## Formation energy and minimum direct gap of crystals that contain lanthanum, calculated values

The table lists the formation energy and minimum direct gap of 18 crystals that contain lanthanum, calculated with r2SCAN in the unnamed code.

\begin{tabular}{lrr}
\hline
crystal & formation energy (eV/atom) & minimum direct gap (eV) \\
\hline
La2Ag2Si3O10 (I4/mmm) & -2.59 & 2.001 \\
LaNbO4 (P-4m2) & -3.05 & 2.421 \\
LaH3 (Fm-3m) & -0.68 & 0.285 \\
LaScGa2O6 (I-42m) & -2.81 & 3.608 \\
LaLuSc2O6 (I-42m) & -3.69 & 3.928 \\
La2O3 (Ia-3) & -3.68 & 4.050 \\
LaSc3InN5 (Imm2) & -1.48 & 0.511 \\
La2SbClF2 (P4mm) & -3.01 & 0.490 \\
LaScAl2O6 (R32) & -3.49 & 4.267 \\
Ba2LaTaO6 (Fm-3m) & -3.35 & 4.057 \\
LaTaO4 (I-4m2) & -3.36 & 3.511 \\
NaLaZr2O6 (Imm2) & -3.46 & 4.363 \\
LaLu2YO6 (P4/mmm) & -3.24 & 1.435 \\
LaLuS3 (Pnma) & -2.47 & 2.627 \\
NaLaZr2O6 (Fm-3m) & -3.33 & 3.107 \\
LaYO3 (C2/m) & -3.74 & 4.395 \\
LaLuSe3 (Pnma) & -2.24 & 2.211 \\
LaNb2InO7 (I-4m2) & -2.84 & 1.611 \\
\hline
\end{tabular}

The table shows formation energy and minimum direct gap moving in opposite directions: where the formation energy is higher, the minimum direct gap is mostly smaller. The tendency does not hold for LaLuS3 and LaLu2YO6. Although LaLuS3 has a higher formation energy (-2.47 eV/atom, against -3.24 eV/atom for LaLu2YO6), its minimum direct gap of 2.627 eV is larger than the 1.435 eV of LaLu2YO6.